# Table of Poisson's ratio, density, minimum optical phonon frequency and Debye temperature for crystals of two elements

Below are calculated values of Poisson's ratio, density, minimum optical phonon frequency and Debye temperature for 8 crystals of two elements. All calculations used SevenNet-0 in SevenNet.

| crystal | structure | Poisson's ratio | density (g/cm³) | min. optical phonon at Γ (cm⁻¹) | elastic Debye temperature (K) |
|---|---|---|---|---|---|
| TiNi3 | Cu3Au type | 0.37 | 7.9 | 166 | 403.64 |
| Ni2W | Cmcm | 0.39 | 13.4 | 102 | 305.69 |
| Si7Sn | P-4m2 | 0.29 | 3.0 | 91 | 423.27 |
| Al8Co3 | C2/m | 0.39 | 4.4 | 87 | 358.81 |
| Co5Ir3 | Fmm2 | 0.40 | 14.8 | 73 | 274.47 |
| PdTe | NiAs type | 0.47 | 8.7 | 49 | 104.54 |
| TaW6 | Fmmm | 0.44 | 18.5 | 25 | 175.25 |
| IrRu6 | P-3m1 | 0.45 | 13.5 | 17 | 202.58 |

The minimum optical phonon frequency is highest for TiNi3, at 166 cm⁻¹, and lowest for IrRu6, at 17 cm⁻¹. The Poisson's ratio and the minimum optical phonon frequency tend to move in opposite directions. Where the Poisson's ratio is higher, the minimum optical phonon frequency is mostly lower. One exception is TiNi3 against Si7Sn: TiNi3 has the higher Poisson's ratio (0.37 against 0.29), yet its minimum optical phonon frequency is higher (166 cm⁻¹ against 91 cm⁻¹).